Below you'll find maximum atomic spin moment and maximum gap near the Fermi level of 18 point defects in crystals that contain iron, as calculated with r2SCAN in VASP 6.6.1.

| crystal | crystal structure | defect | max. spin moment of an atom (μB) | max. gap near the Fermi level (eV) |
|---|---|---|---|---|
| Rb2NaFeF6 | Fm-3m | K-doped, cell of 40 atoms | 4.26 | 2.7 |
| CaFe2Si4O12 | C2 | N-doped, cell of 38 atoms | 4.18 | 1.1 |
| Fe3PO7 | R3m | O vacancy (3-fold site), cell of 32 atoms | 4.13 | 0.6 |
| FeBO3 | R-3c | Co-doped, cell of 40 atoms | 4.11 | 0.8 |
| LiLa2FeO6 | R-3 | Fe-on-La antisite, cell of 40 atoms | 4.08 | 1.2 |
| FeSbO4 | I-4m2 | Sb vacancy, cell of 35 atoms | 4.01 | 0.3 |
| LaFe2BiO6 | R3 | Pb-doped, cell of 30 atoms | 3.97 | 0.7 |
| Fe2Se3O9 | P6_3/m | Fe vacancy, cell of 27 atoms | 3.96 | 0.4 |
| Na4FeO4 | P-1 | 12.5% Mg | 3.92 | 0.6 |
| NaFeO2 | P4_12_12 | Ni-doped, cell of 32 atoms | 3.81 | 1.5 |
| CaFeSeO | Pnma | Fe vacancy, cell of 31 atoms | 3.75 | 0.3 |
| ScFeBi2O6 | R3 | 16.7% Cl | 3.62 | 1.6 |
| KFeSe2 | C2/c | Co-doped, cell of 32 atoms | 3.38 | 0.4 |
| CsFeS2 | Immm | P-doped, cell of 32 atoms | 3.36 | 0.6 |
| FeS2 | Pa-3 | Fe-on-S antisite, cell of 24 atoms | 2.49 | 0.7 |
| FePS | P2_1/c | 12.5% Si | 1.15 | 0.3 |
| Sr2FeH6 | Fm-3m | H vacancy, cell of 35 atoms | 0.54 | 1.3 |
| CaMgFeH6 | F-43m | Al-doped, cell of 36 atoms | 0.26 | 1.4 |

In this table, maximum gap near the Fermi level and maximum atomic spin moment don't appear to be related in any clear way. The 3 crystals that contain sodium have a mean maximum gap near the Fermi level of 1.6 eV, the others one of 0.8 eV.